## Calculated change in volume per atom, substitution energy and distance to the site's neighbours of point defects in crystals that contain carbon

For 7 point defects in crystals that contain carbon, the change in volume per atom, substitution energy and distance to the site's neighbours were calculated with SevenNet-0+D3(BJ) using SevenNet and are given below.

| crystal | crystal structure | defect | change in volume (%) | substitution energy (eV) | mean distance to neighbours (Å) |
|---|---|---|---|---|---|
| MgAl2C2 | P-3m1 | Sn-doped, cell of 30 atoms | 2.6 | 2.24 | 2.172 |
| BaCd2TeC | P3m1 | I-doped, cell of 30 atoms | 0.6 | −0.53 | 3.376 |
| SrC2 | I4/mmm | La-doped, cell of 24 atoms | −1.4 | −0.53 | 2.842 |
| NaYC2O6 | C2 | Ga-doped, cell of 30 atoms | 5.6 | 2.41 | 1.776 |
| HfSiC2 | P3m1 | Ga-doped, cell of 32 atoms | 1.4 | 2.06 | 2.050 |
| Si2Ge2SnC | P3m1 | Sb-doped, cell of 24 atoms | 1.7 | 0.51 | 2.605 |
| SiC | I-4m2 | Ga-doped, −1.2% biaxial strain in the (001) plane, cell of 32 atoms | 1.0 | 1.76 | 1.986 |

As a rule, crystals whose substitution energy is higher also have a larger change in volume per atom. The tendency is not followed by Ga-doped HfSiC2 and Sb-doped Si2Ge2SnC. Although the substitution energy of Ga-doped HfSiC2 is higher (2.06 eV against 0.51 eV), its change in volume per atom is smaller than that of Sb-doped Si2Ge2SnC (1.4 % against 1.7 %). The energies listed are for neutral defects, the atoms being exchanged with the pure elements.